Crystals of space group P1 that contain selenium: lattice parameter b and effective hole mass

We calculated the lattice parameter b and effective hole mass of 10 crystals of space group P1 that contain selenium. The method was r2SCAN, and the program was the unnamed code. The mean atomic mass is not a calculated result. It follows directly from the chemical formula.

| crystal | mean atomic mass (u) | b (Å) | hole mass (mₑ) |
|---|---|---|---|
| AlGaIn2SeS5 | 56.6 | 6.388 | 0.7 |
| Ge3Se4O2 | 62.9 | 6.019 | 1.2 |
| AlGaIn2Se4S2 | 70.6 | 6.569 | 0.6 |
| SiSn3Se7S | 80.8 | 6.570 | 0.6 |
| Ga2CuAgTe2SeS | 84.6 | 5.991 | 0.2 |
| Zn3Cd8HgSe10S2 | 89.6 | 8.435 | 0.3 |
| Zn2HgSe3 | 94.7 | 7.200 | 0.5 |
| Mg2Cd2HgTe2Se3 | 96.6 | 7.630 | 0.3 |
| ZnCd8Hg3Se10S2 | 100.8 | 8.578 | 0.2 |
| ZnAu2GeTe2Se2 | 118.1 | 6.585 | 0.5 |

Crystals with a larger effective hole mass tend to have a lower mean atomic mass. The trend is not strict. The trend does not hold for ZnAu2GeTe2Se2 and Ga2CuAgTe2SeS. ZnAu2GeTe2Se2 has a larger effective hole mass than Ga2CuAgTe2SeS (0.5 mₑ and 0.2 mₑ). Its mean atomic mass of 118.1 u is still higher than the 84.6 u of Ga2CuAgTe2SeS. 3 crystals in the table contain cadmium. Their mean effective hole mass is 0.3 mₑ. The remaining crystals average 0.6 mₑ.